Listed in the table are the density and volume per atom of 15 crystals that contain manganese, computed with MACE-MPA-0 using the MACE code. The mean atomic mass was not obtained from the calculations but simply worked out from each formula.

| crystal | density (g/cm³) | mean atomic mass (u) | volume per atom (Å³) |
|---|---|---|---|
| MnPtAs (P4_2/mmc) | 9.786 | 108.3 | 18.379 |
| Ba2TiMnSb4 (I-4m2) | 5.779 | 108.1 | 31.049 |
| Cs2MnSe2 (Ibam) | 4.243 | 95.7 | 37.471 |
| Mn2GaAu (P4/mmm) | 10.302 | 94.1 | 15.175 |
| Mn3Fe2CoPt2 (C2/m) | 11.392 | 90.7 | 13.221 |
| MnFe2CoPd8 (Pmm2) | 10.185 | 89.7 | 14.632 |
| Mn2PtRuP2 (Pmn2_1) | 9.369 | 78.0 | 13.824 |
| MnNiGe (P6_3/mmc) | 7.936 | 62.1 | 12.991 |
| La2MnAl8 (P4/mmm) | 4.086 | 49.9 | 20.270 |
| BaSrMn2O6 (P-3m1) | 5.180 | 43.1 | 13.811 |
| Sr2MnGaO5F (Pmmm) | 5.499 | 39.9 | 12.045 |
| MnZnO2 (P3m1) | 4.777 | 38.1 | 13.236 |
| MnGeO3 (R-3) | 5.264 | 35.1 | 11.077 |
| NaMnO2 (C2/m) | 3.978 | 27.5 | 11.473 |
| MnBeN2 (P6_3/mmc) | 5.224 | 23.0 | 7.308 |

The mean atomic mass follows the volume per atom fairly well here. In most pairs of crystals, the one with the larger volume per atom also has the higher mean atomic mass. One exception is worth pointing out: La2MnAl8 has a larger volume per atom than Mn3Fe2CoPt2 (20.270 Å³ against 13.221 Å³), but its mean atomic mass is lower, 49.9 u compared with 90.7 u. Cs2MnSe2 stands out with the largest volume per atom in the table (37.471 Å³), while the smallest volume per atom belongs to MnBeN2 (7.308 Å³). A similar volume per atom does not guarantee a similar mean atomic mass. Mn2PtRuP2 has 13.824 Å³ and BaSrMn2O6 has 13.811 Å³, yet their mean atomic mass values are 78.0 u and 43.1 u.